Below you'll find the formation energy, mean nearest-neighbour distance and minimum direct gap of 16 crystals that contain bismuth. Everything was calculated in VASP at the LDA level. Just to be clear, the mean atomic mass comes from the formula, not from the calculations.

| crystal | formation energy (eV/atom) | mean nearest-neighbour distance (Å) | mean atomic mass (u) | minimum direct gap (eV) |
|---|---|---|---|---|
| NaBiF4 (R-3m) | −2.714 | 2.3077 | 51.3 | 4.4 |
| Lu2GaBiO6 (P-6m2) | −2.749 | 2.0875 | 72.5 | 2.9 |
| La2AlBiO6 (C2/m) | −3.074 | 2.0421 | 61.0 | 2.9 |
| ScAl2BiO6 (P4/mmm) | −2.875 | 1.9632 | 40.4 | 2.7 |
| KTi2BiO6 (Pmm2) | −2.847 | 1.9915 | 44.0 | 2.7 |
| Ba2TaBiO6 (C2/m) | −2.939 | 2.1460 | 76.1 | 2.3 |
| Ca2TaBiO6 (I4/m) | −2.811 | 2.0935 | 56.6 | 2.3 |
| AlBiO3 (cubic perovskite) | −2.459 | 2.0171 | 56.8 | 1.9 |
| AgBiO2 (P2_1/m) | −1.022 | 2.0557 | 87.2 | 1.8 |
| Na2SnBiAsS6 (P3) | −0.645 | 2.5480 | 58.3 | 1.4 |
| ScBiO3 (P3m1) | −2.567 | 2.1883 | 60.4 | 1.4 |
| BiPS4 (I-4) | −0.311 | 2.1801 | 61.4 | 1.2 |
| ScNbCo2Bi2 (R3m) | −0.402 | 2.5444 | 112.3 | 1.1 |
| TaPb2BiO6 (Fm-3m) | −1.913 | 2.1969 | 90.0 | 0.6 |
| Li2Bi2Se3S (Imm2) | −0.733 | 2.7343 | 87.6 | 0.6 |
| K5AuBiP (P6_3mc) | −0.423 | 2.9881 | 79.1 | 0.5 |

Of all the crystals listed, K5AuBiP comes out with the largest mean nearest-neighbour distance, 2.9881 Å, while ScAl2BiO6 has the smallest, 1.9632 Å. In most cases, a crystal with a larger mean nearest-neighbour distance also has a higher formation energy. Ba2TaBiO6 and AlBiO3 don't follow the trend. The mean nearest-neighbour distance of Ba2TaBiO6 is 2.1460 Å, that of AlBiO3 2.0171 Å, yet Ba2TaBiO6 has the lower formation energy: −2.939 eV/atom against −2.459 eV/atom. AlBiO3 and AgBiO2 have nearly the same mean nearest-neighbour distance, 2.0171 Å and 2.0557 Å, but their formation energy differs clearly: −2.459 eV/atom against −1.022 eV/atom.